## Band gap, ionisation energy, surface energy and electron affinity of films that contain germanium

The following table collects band gap, ionisation energy, surface energy and electron affinity for 11 films that contain germanium. These are calculated values, obtained with LDA using VASP.

| crystal | crystal structure | film | band gap (eV) | ionisation energy (eV) | surface energy (J/m²) | electron affinity (eV) |
|---|---|---|---|---|---|---|
| BeGeAs2(11-20) | R3m | 7.6 Å | 0.2 | 5.1 | 0.94 | 4.98 |
| Si3Ge3Sn2C2(11-20) | R3m | 3.7 Å | 0.2 | 4.8 | 0.61 | 4.56 |
| Ge5Te4S(010) | Cm | 8.1 Å | 0.5 | 4.8 | 0.40 | 4.30 |
| Ge2SiN4(010) | P2_1/m | 4.5 Å | 0.5 | 6.3 | 2.71 | 5.73 |
| Si2GeSnC2(11-20) | P3m1 | 3.5 Å | 0.6 | 4.9 | 0.93 | 4.35 |
| SiGe2C(11-20) | R3m | 3.5 Å | 0.6 | 5.0 | 0.85 | 4.38 |
| Ge3N4(0001) | P6_3/m | 6.1 Å | 1.2 | 6.5 | 2.31 | 5.33 |
| SiGeO4(100) | Pmn2_1 | 8.3 Å | 1.3 | 7.1 | 2.57 | 5.83 |
| GeSe2(010) | Fdd2 | 15.5 Å | 1.3 | 5.9 | 0.35 | 4.61 |
| GeS2(0001) | P3_221 | 9.2 Å | 1.3 | 6.8 | 0.67 | 5.43 |
| Zn2GeS4(101) | I-42m | 9.3 Å | 2.5 | 6.4 | 0.50 | 3.85 |

There is a tendency in the table for the ionisation energy to be higher where the band gap is larger. An exception is Ge5Te4S(010). Its band gap (0.5 eV) is larger than that of BeGeAs2(11-20) (0.2 eV), while its ionisation energy (4.8 eV) is lower than that of BeGeAs2(11-20) (5.1 eV). If we take the 3 crystals that contain carbon, their mean ionisation energy is 4.9 eV. For the remaining crystals it is 6.1 eV.